Formation energy, mean nearest-neighbour distance and density of crystals of space group C2/m

This table lists the formation energy, mean nearest-neighbour distance and density of 10 crystals of space group C2/m, calculated with PBE in VASP 6.6.1. Mean atomic masses are included for reference. They follow from the formula of each crystal.

| crystal | mean atomic mass (u) | formation energy (eV/atom) | mean nearest-neighbour distance (Å) | density (g/cm³) |
|---|---|---|---|---|
| Ga6SbPSe4 | 73.91 | −0.268 | 2.6501 | 5.829 |
| Sn5Te4Se | 118.29 | −0.312 | 3.1259 | 6.173 |
| Pt3Te2Se4 | 128.48 | −0.377 | 2.5730 | 8.976 |
| AlInSe3 | 75.74 | −0.600 | 2.5721 | 5.000 |
| ZrHfTi2S8 | 51.83 | −1.400 | 2.4678 | 3.966 |
| Y6AlN7 | 47.03 | −1.520 | 2.3321 | 5.576 |
| Li2Cu3F6 | 28.96 | −1.753 | 1.8759 | 3.816 |
| BaBiO3 | 78.86 | −1.844 | 2.2865 | 7.673 |
| KZr2BiO6 | 52.65 | −2.538 | 2.1115 | 4.665 |
| Hf3SnO8 | 65.18 | −3.056 | 2.0920 | 8.528 |

Crystals with a higher mean atomic mass tend to have a higher density as well, although the relation is not strict. Sn5Te4Se and Hf3SnO8 run against the tendency: with a mean atomic mass of 118.29 u against 65.18 u, Sn5Te4Se has the higher mean atomic mass, whereas its density, 6.173 g/cm³ against 8.528 g/cm³, is lower. That Sn5Te4Se is less dense than Hf3SnO8 while having heavier atoms is explained by the space they occupy. Each atom of Sn5Te4Se takes up 31.8 Å³, against 12.7 Å³ in Hf3SnO8. Within the table, the density is highest for Pt3Te2Se4, at 8.976 g/cm³, and lowest for Li2Cu3F6, at 3.816 g/cm³.